For 12 crystals that contain oxygen I ran vdW-DF2 calculations in VASP 6.6.1 to get the formation energy and mean nearest-neighbour distance. The values are in the table.

```
crystal              formation energy (eV/atom)  mean nearest-neighbour distance (Å)
Sr2ScNbO6 (Fm-3m)                         -3.53                                2.207
Al2O3 (C2/m)                              -3.45                                1.816
Al2O3 (R-3c)                              -3.41                                1.887
NaTi2O4 (Pnma)                            -3.11                                2.082
NaTi2O4 (spinel)                          -3.10                                2.074
NaTi2O4 (Imm2)                            -3.04                                1.981
TiVO3 (R3c)                               -2.98                                1.994
LiAlO2 (R3m)                              -2.91                                1.795
BaW2O6 (P-31m)                            -2.62                                2.100
Rb2Li2Br2O (I4/mmm)                       -1.80                                2.680
Rb2K2Br2O (I4/mmm)                        -1.78                                2.937
SeCO (R3m)                                -0.53                                1.363
```

There is no clear trend linking the formation energy to the mean nearest-neighbour distance across these rows. I get the lowest formation energy for Sr2ScNbO6 (-3.53 eV/atom) and the highest formation energy for SeCO (-0.53 eV/atom).